### Density of states near the Fermi level and work function across films that contain carbon

The table lists the density of states near the Fermi level and work function of 11 films that contain carbon, calculated with PBE in CP2K 2026.2. Crystal structures come from a prior relaxation with PBEsol.

```
crystal        crystal structure    film  DOS within 0.2 eV of the Fermi level (states/eV per atom)  work function (eV)
Si3C(11-20)                  R3m   9.9 Å                                                       0.29               4.706
VGaC2(11-20)                P3m1   5.1 Å                                                       0.34               4.359
V2WC3(10-10)               P-62c  12.8 Å                                                       0.71               4.115
HfNbC2(10-10)               R-3m   5.5 Å                                                       0.57               4.035
TiTaC(110)                  Imma   8.7 Å                                                       0.63               4.021
V2SiC(11-20)                R-3m   5.7 Å                                                       0.82               3.944
NbC(001)               rock salt  13.3 Å                                                       0.33               3.900
Ti2CN(001)                  Pmmn   6.0 Å                                                       0.63               3.843
Ta2C(10-10)            CdI2 type   8.0 Å                                                       0.83               3.707
ZrNbC2(11-20)               R-3m   8.0 Å                                                       0.29               3.549
TiNb2CN2(010)               Imm2   8.7 Å                                                       0.45               3.118
```

NbC(001) and Ti2CN(001) have nearly the same work function (3.900 eV and 3.843 eV) but clearly different density of states near the Fermi level: 0.33 states/eV per atom against 0.63 states/eV per atom. There is no evident relation between work function and density of states near the Fermi level in these data. The 4 crystals that contain niobium have a mean density of states near the Fermi level of 0.41 states/eV per atom, the others one of 0.61 states/eV per atom.